# Lattice parameter a, density and minimum direct gap of crystals of space group P3m1 that contain carbon

The table below gathers 6 crystals of space group P3m1 that contain carbon and gives their lattice parameter a, density and minimum direct gap, all calculated with HSE06 in VASP.

\begin{tabular}{lrrr}
\hline
crystal & a (Å) & density (g/cm³) & minimum direct gap (eV) \\
\hline
AlSiCN & 3.086 & 3.26 & 5.4 \\
GeSiC2 & 3.145 & 4.69 & 4.3 \\
GaSiCN & 3.112 & 4.80 & 4.2 \\
SiC & 3.071 & 3.24 & 3.9 \\
InSiCN & 3.251 & 5.60 & 2.7 \\
Zr2HfSiC4 & 3.453 & 6.17 & 1.7 \\
\hline
\end{tabular}

At one end of the range stands Zr2HfSiC4, whose lattice parameter a of 3.453 Å is the largest here. At the other end is SiC, with 3.071 Å. Broadly speaking, a higher density goes hand in hand with a larger lattice parameter a in this table. GaSiCN and GeSiC2 go against the tendency: GaSiCN has the higher density of the two (4.80 g/cm³ against 4.69 g/cm³), while its lattice parameter a is smaller (3.112 Å against 3.145 Å). Replacing a single element with the next one down its group of the periodic table raises the lattice parameter a at every step: AlSiCN 3.086 Å, GaSiCN 3.112 Å, InSiCN 3.251 Å.